**Density of states near the Fermi level and lattice parameter a of crystals with the Heusler structure: calculated values**

Calculations with PBEsol in VASP were made for 17 crystals with the Heusler structure, and the density of states near the Fermi level and lattice parameter a obtained from them are listed below. No calculation was needed for the mean atomic mass, which was obtained from the formula of each crystal.

<table>
<tr><th>crystal</th><th>mean atomic mass (u)</th><th>DOS within 0.2 eV of the Fermi level (states/eV per atom)</th><th>a (Å)</th></tr>
<tr><td>Be2CoNi</td><td>33.91</td><td>0.368</td><td>5.1398</td></tr>
<tr><td>Al2CuAg</td><td>56.34</td><td>0.387</td><td>6.1579</td></tr>
<tr><td>TiZnCu2</td><td>60.08</td><td>0.413</td><td>5.9105</td></tr>
<tr><td>Ni2CuMo</td><td>69.22</td><td>1.044</td><td>5.7464</td></tr>
<tr><td>ScNi2Sb</td><td>71.03</td><td>0.478</td><td>6.1711</td></tr>
<tr><td>InNi2Ge</td><td>76.21</td><td>0.393</td><td>6.0389</td></tr>
<tr><td>CdFe2Ru</td><td>81.29</td><td>1.279</td><td>6.0597</td></tr>
<tr><td>Cu2AgSn</td><td>88.42</td><td>0.214</td><td>6.2585</td></tr>
<tr><td>Ni2HgGe</td><td>97.65</td><td>0.548</td><td>6.0472</td></tr>
<tr><td>TaRu2Sn</td><td>125.45</td><td>1.145</td><td>6.3184</td></tr>
<tr><td>LuInAg2</td><td>126.38</td><td>0.334</td><td>6.7910</td></tr>
<tr><td>VGaPt2</td><td>127.71</td><td>1.173</td><td>6.1593</td></tr>
<tr><td>CoAu2Sn</td><td>142.90</td><td>1.158</td><td>6.4345</td></tr>
<tr><td>GaPt2Re</td><td>161.52</td><td>1.153</td><td>6.2182</td></tr>
<tr><td>PrCdAu2</td><td>161.81</td><td>2.678</td><td>6.9828</td></tr>
<tr><td>Ta2RuRe</td><td>162.29</td><td>0.648</td><td>6.3111</td></tr>
<tr><td>Lu2TlAg</td><td>165.55</td><td>0.690</td><td>7.1841</td></tr>
</table>

The values of the lattice parameter a spanned the range between Be2CoNi, with 5.1398 Å, and Lu2TlAg, with 7.1841 Å. Crystals with a higher mean atomic mass tended to have a larger lattice parameter a as well. This did not hold for Ni2HgGe and ScNi2Sb. The mean atomic mass of Ni2HgGe was higher (97.65 u against 71.03 u), while its lattice parameter a was smaller (6.0472 Å against 6.1711 Å). The tendency was likewise broken by InNi2Ge when set beside Al2CuAg. Its mean atomic mass was higher, 76.21 u as opposed to 56.34 u for Al2CuAg, while its lattice parameter a was smaller, 6.0389 Å as opposed to 6.1579 Å. For the 5 crystals that contain nickel, the mean lattice parameter a was 5.8287 Å. For the rest of the table it was 6.3988 Å.